Calculated band gaps for crystals that contain gallium

This table covers 14 crystals that contain gallium. It gives their band gaps, calculated with PBEsol+D3(BJ). The program was SIESTA 5.4.2. The geometries come from an earlier relaxation with PBE+D3(BJ). The mass column needs no calculation. The formula fixes it.

```
crystal,band gap (eV),mean atomic mass (u)
Ga4Se3S (P3m1),0.854,68
Ga3InTeSe3 (P3m1),0.326,86
GaInS2 (P-3m1),0.968,62
Ga2Tl2TeSe3 (P3m1),0.000,114
GaInSe2 (P-3m1),0.368,86
Ga3In3TeSe5 (Cm),0.395,90
Ga3In9TeSe6S5 (P31m),0.544,84
GaIn3Se4 (P3m1),0.269,91
Ga2B4P3N3 (Amm2),0.589,26
GaInSeS (Cm),0.681,74
Ga3In3Se4S2 (Cm),0.512,78
Ga4TeSe3 (P3m1),0.398,80
GaSe (P-6m2),0.740,74
Ga4Te2SeS (P3m1),0.432,81
```

In most cases a higher mean atomic mass goes with a smaller band gap. This is a tendency, not a law. Compare Ga4Se3S and Ga2B4P3N3. The mean atomic mass of Ga4Se3S is higher: 68 u against 26 u. But its band gap is larger: 0.854 eV against 0.589 eV. Likewise, the mean atomic mass of Ga3In9TeSe6S5, 84 u, is higher than that of Ga4TeSe3, 80 u. The band gap of Ga3In9TeSe6S5 is larger, however: 0.544 eV compared with 0.398 eV. GaInS2 has the largest band gap in the table, 0.968 eV. Ga2Tl2TeSe3 has the smallest band gap, 0.000 eV.

Band gaps calculated with PBEsol+D3(BJ) are usually smaller than measured ones.